### Data on crystals that contain lanthanum: densities of states near the Fermi level

The table below lists the densities of states near the Fermi level of 8 crystals that contain lanthanum, calculated with PBEsol in CP2K. All calculations use structures relaxed beforehand with PBE. No calculation is needed for the mean atomic mass, which is determined by the formula.

| crystal | DOS within 0.2 eV of the Fermi level (states/eV per atom) | mean atomic mass (u) |
|---|---|---|
| La3ScBr3 (Pm-3m) | 1.09 | 100.20 |
| La3MnBr3 (Pm-3m) | 1.02 | 101.63 |
| LaTiO3 (P3m1) | 0.47 | 46.95 |
| LaNi3Pb2 (P6/mmm) | 1.14 | 121.56 |
| La3CoBr3 (Pm-3m) | 1.03 | 102.20 |
| LaCrGe3 (P6_3/mmc) | 0.40 | 81.76 |
| La2VNiO6 (P4/mmm) | 0.34 | 48.34 |
| La2AlFeSe6 (P4/mmm) | 0.99 | 83.45 |

At 1.14 states/eV per atom, the density of states near the Fermi level of LaNi3Pb2 is the highest in the table, while La2VNiO6 has the lowest, 0.34 states/eV per atom. On the whole, the density of states near the Fermi level follows the mean atomic mass, with a higher mean atomic mass usually accompanied by a higher density of states near the Fermi level. Compared with La3ScBr3, La3MnBr3 has the higher mean atomic mass (101.63 u against 100.20 u), but its density of states near the Fermi level, 1.02 states/eV per atom, is lower than the 1.09 states/eV per atom of La3ScBr3. A mean density of states near the Fermi level of 1.05 states/eV per atom holds for the 3 crystals that contain bromine, against 0.67 states/eV per atom for all others.